### Table of longitudinal speed of sound, linear thermal expansion coefficient at 300 K and Grüneisen parameter for crystals that contain iridium

The table covers 9 crystals that contain iridium. Each row gives the longitudinal speed of sound, linear thermal expansion coefficient at 300 K and Grüneisen parameter as calculated with PET-OMAD-S in UPET.

```
crystal           longitudinal speed of sound (km/s)  linear thermal expansion at 300 K (×10⁻⁶/K)  Grüneisen parameter at 300 K
Co3IrSi4 (R3)                                   6.42                                          9.1                          1.99
V3Ir (Pm-3n)                                    5.95                                          6.7                          1.65
Al4RhIr3 (Im-3m)                                5.46                                          8.6                          2.02
AlIr (CsCl type)                                5.27                                          8.4                          2.07
Al2CuIr (P4/mmm)                                5.20                                         12.8                          2.27
IrAsSe (P2_13)                                  5.13                                          6.7                          1.43
ScAlIr2 (P4/mmm)                                5.10                                          7.7                          1.79
IrSbS (P2_13)                                   5.02                                          6.5                          1.41
Sc3AlIr4 (Im-3m)                                4.85                                          7.9                          1.76
```

IrSbS sits at the low end with a linear thermal expansion coefficient at 300 K of 6.5 ×10⁻⁶/K, and Al2CuIr at the high end with 12.8 ×10⁻⁶/K. There is a tendency for the Grüneisen parameter to be larger where the linear thermal expansion coefficient at 300 K is larger. The trend breaks for Co3IrSi4 and AlIr. Although Co3IrSi4 has the larger linear thermal expansion coefficient at 300 K of the two (9.1 ×10⁻⁶/K and 8.4 ×10⁻⁶/K), its Grüneisen parameter is smaller, at 1.99 against 2.07. Of these crystals, 5 contain aluminium. Their mean linear thermal expansion coefficient at 300 K is 9.1 ×10⁻⁶/K, while the others have a mean of 7.2 ×10⁻⁶/K.